### Values of effective hole mass, elastic constant C12 and density for crystals of space group I-4m2

In the following table, 17 crystals of space group I-4m2 are compared by their effective hole mass, elastic constant C12 and density, as calculated with PBE in GPAW.

\begin{tabular}{lrrr}
\hline
crystal & hole mass (mₑ) & C12 (GPa) & density (g/cm³) \\
\hline
Al3BiSb2 & 0.1 & 17.9 & 4.8 \\
Al2GaSb2As & 0.1 & 20.4 & 4.4 \\
Al2InSbAs2 & 0.1 & 21.5 & 4.4 \\
Al3Sb2As & 0.2 & 21.5 & 4.0 \\
Al3SbAs2 & 0.2 & 23.4 & 3.8 \\
AlIn2As2P & 0.1 & 24.2 & 4.6 \\
MgZn2Se2S & 0.4 & 25.7 & 4.1 \\
Zn2CdSe2S & 0.2 & 27.6 & 5.0 \\
Zn2HgSe2S & 0.1 & 27.7 & 5.9 \\
Si5Sn & 0.2 & 28.4 & 3.2 \\
AlIn2P3 & 0.2 & 28.4 & 4.0 \\
Al2GaAsP2 & 0.3 & 28.7 & 3.3 \\
Al2TlP3 & 0.2 & 29.3 & 4.2 \\
Al3AsP2 & 0.3 & 30.4 & 2.8 \\
HfSi2SnO8 & 2.4 & 54.2 & 6.0 \\
Ti3Pt3SiGe2 & 0.7 & 87.2 & 9.4 \\
HfGeO4 & 4.1 & 94.7 & 6.9 \\
\hline
\end{tabular}

There is a general tendency for the effective hole mass to be larger when the elastic constant C12 is higher. Compared with Al3Sb2As, Zn2HgSe2S has a higher elastic constant C12 (27.7 GPa versus 21.5 GPa) but a smaller effective hole mass (0.1 mₑ versus 0.2 mₑ), contrary to the general pattern.

In most cases, PBE slightly overestimates volumes and therefore slightly underestimates densities.